The formation energy, density and mean nearest-neighbour distance in this table belong to 9 crystals that contain scandium and result from calculations with SevenNet-l3i5 in SevenNet 0.13.0. The results do not show whether all of these crystals can be made. Some are known only from calculations.

```
crystal,structure,formation energy (eV/atom),density (g/cm³),mean nearest-neighbour distance (Å)
YSc2N3,P-3m1,-1.8328,4.85,2.3105
Sc3Al2InN6,Pmm2,-1.2324,4.93,2.1376
Y2ScAlO6,R3,-3.3150,4.62,2.0326
ScAlN2,Cm,-1.4942,3.39,1.9486
Ce2LuScO6,P3m1,-3.3529,7.07,2.2273
SrCaScReO6,F-43m,-2.6032,5.78,2.1496
YSc2GaN4,R3m,-1.3655,5.32,2.2585
MgScAu2,Heusler,-0.7570,10.17,2.9073
ScNiSb,half-Heusler,-0.9093,6.55,2.6473
```

The density is highest for MgScAu2, at 10.17 g/cm³, and lowest for ScAlN2, at 3.39 g/cm³. You can see a tendency for the mean nearest-neighbour distance to be larger where the density is higher. SrCaScReO6 and YSc2N3 go against the tendency. The density of SrCaScReO6 is higher (5.78 g/cm³, compared with 4.85 g/cm³), and still its mean nearest-neighbour distance is smaller: 2.1496 Å compared with 2.3105 Å.